Computed minimum direct gaps of crystals that contain gallium

Using LAK in VASP, we calculated the minimum direct gaps of 7 crystals that contain gallium, which the table below summarizes. The calculations start from structures previously relaxed with PBE. The column of mean atomic mass is determined by the formula, not by the calculations.

| crystal | mean atomic mass (u) | minimum direct gap (eV) |
|---|---|---|
| Ga2Te3 (Cc) | 104.4 | 1.2 |
| GaIn3As2P2 (P-4m2) | 78.2 | 0.9 |
| GaInN2 (P3m1) | 53.1 | 0.8 |
| CaGaGeH (P3m1) | 45.9 | 1.5 |
| Al5Ga2As5P2 (R3m) | 50.8 | 2.0 |
| GaP (zinc blende) | 50.3 | 2.7 |
| Al3Ga2BN6 (P3m1) | 26.3 | 3.6 |

Crystals with a higher mean atomic mass tend to have a smaller minimum direct gap. Compared with GaInN2, Ga2Te3 has a higher mean atomic mass (104.4 u against 53.1 u) but a larger minimum direct gap (1.2 eV against 0.8 eV), contrary to the trend. The minimum direct gap is largest for Al3Ga2BN6 (3.6 eV) and smallest for GaInN2 (0.8 eV).